The table below lists the density and mean nearest-neighbour distance of 8 crystals that contain nitrogen, as calculated with MACE-MPA-0+D3(BJ) in MACE 0.3.16. The mean atomic mass is not a calculated result. It follows directly from the chemical formula.

```json
[
  {"crystal": "TiSi2GeN4O2 (P1)", "mean atomic mass (u)": 26.5, "density (g/cm³)": 3.35, "mean nearest-neighbour distance (Å)": 1.705},
  {"crystal": "Al2GaN3 (P3m1)", "mean atomic mass (u)": 27.6, "density (g/cm³)": 4.26, "mean nearest-neighbour distance (Å)": 1.904},
  {"crystal": "Ga6As5N (P3m1)", "mean atomic mass (u)": 67.2, "density (g/cm³)": 5.33, "mean nearest-neighbour distance (Å)": 2.327},
  {"crystal": "InAlN2 (Pmc2_1)", "mean atomic mass (u)": 42.5, "density (g/cm³)": 5.53, "mean nearest-neighbour distance (Å)": 1.955},
  {"crystal": "Ca2TaGaN4 (P4mm)", "mean atomic mass (u)": 48.4, "density (g/cm³)": 5.84, "mean nearest-neighbour distance (Å)": 2.021},
  {"crystal": "AlGa6InN8 (P-42m)", "mean atomic mass (u)": 42.0, "density (g/cm³)": 5.94, "mean nearest-neighbour distance (Å)": 1.946},
  {"crystal": "ZrHfBr2N2 (Pmm2)", "mean atomic mass (u)": 76.3, "density (g/cm³)": 6.08, "mean nearest-neighbour distance (Å)": 2.339},
  {"crystal": "ScInN2 (P4/mmm)", "mean atomic mass (u)": 46.9, "density (g/cm³)": 6.52, "mean nearest-neighbour distance (Å)": 2.285}
]
```

- At 2.339 Å, the mean nearest-neighbour distance of ZrHfBr2N2 is the largest in this set. That of TiSi2GeN4O2, at 1.705 Å, is the smallest.
- The data indicate that mean atomic mass and mean nearest-neighbour distance tend to increase together. A higher mean atomic mass is mostly accompanied by a larger mean nearest-neighbour distance.
- The tendency is not followed by Ca2TaGaN4 and ScInN2. Here Ca2TaGaN4 has the higher mean atomic mass, 48.4 u compared with 46.9 u, while its mean nearest-neighbour distance of 2.021 Å is smaller than the value of 2.285 Å for ScInN2.